The following values of refractive index at 193 nm, median optical transition energy and extinction coefficient at 193 nm were obtained by calculation for 13 crystals that contain aluminium. All calculations used r2SCAN (shifted to the HSE06 gap) as implemented in VASP.

```
crystal            refractive index at 193 nm  median optical transition energy (eV)  extinction coefficient at 193 nm
AlAs (wurtzite)                           1.7                                  5.155                              2.97
TaAlSn2O6 (Fm-3m)                         2.5                                  6.335                              2.85
Al6As5N (P31m)                            1.9                                  5.254                              2.69
Al4C3 (R-3m)                              2.9                                  6.883                              2.27
Al2AsN (Cm)                               2.2                                  5.855                              2.23
AlAgO2 (R-3m)                             1.7                                  6.482                              1.73
Al6AsN5 (P31m)                            2.5                                  8.191                              1.32
Sc2AlAg3O6 (C2/m)                         1.9                                  6.869                              1.32
TaNbAl2O8 (P2)                            2.8                                 10.255                              0.89
LaScAl2O6 (P-3m1)                         2.5                                 10.920                              0.42
LaAlO3 (R-3c)                             2.7                                 10.685                              0.27
Al7InN8 (P-3m1)                           2.9                                 10.271                              0.16
AlN (wurtzite)                            2.5                                 10.535                              0.12
```

As a tendency, the crystals whose extinction coefficient at 193 nm is higher show a lower median optical transition energy. Compared with AlAgO2, Al4C3 has a higher extinction coefficient at 193 nm, 2.27 against 1.73. Its median optical transition energy, however, is higher: 6.883 eV against 6.482 eV. The highest median optical transition energy in the table is that of LaScAl2O6, at 10.920 eV, and the lowest is that of AlAs, at 5.155 eV.